## Films with (100) faces and their calculated surface energy, density of states near the Fermi level and work function

The following table summarizes the surface energy, density of states near the Fermi level and work function calculated for 7 films with (100) faces, where every calculation used PBE in VASP.

| crystal | crystal structure | film | surface energy (J/m²) | DOS within 0.2 eV of the Fermi level (states/eV per atom) | work function (eV) |
|---|---|---|---|---|---|
| CaN2(100) | I4/mmm | 9.0 Å | 0.55 | 0.6 | 2.6 |
| KZn2Ga2(100) | P4/nmm | 6.7 Å | 0.46 | 0.5 | 3.1 |
| Ti4CS(100) | I-4m2 | 6.7 Å | 1.11 | 0.8 | 3.5 |
| TaNbC2(100) | C2/m | 6.3 Å | 3.14 | 0.4 | 4.0 |
| NiPdSiGe(100) | Pmn2_1 | 10.1 Å | 1.26 | 0.4 | 4.6 |
| CrCoSi2(100) | P2_1 | 9.1 Å | 2.44 | 0.8 | 4.7 |
| Co2MoB4(100) | Immm | 6.0 Å | 3.00 | 0.5 | 5.2 |

- In general, a larger work function goes along with a higher surface energy in this set.
- This trend does not hold for every pair, however. Of CrCoSi2(100) and TaNbC2(100), CrCoSi2(100) has the larger work function (4.7 eV against 4.0 eV), yet its surface energy (2.44 J/m²) is lower than that of TaNbC2(100) (3.14 J/m²).
- The largest work function in the table is found for Co2MoB4(100), at 5.2 eV, and the smallest for CaN2(100), at 2.6 eV.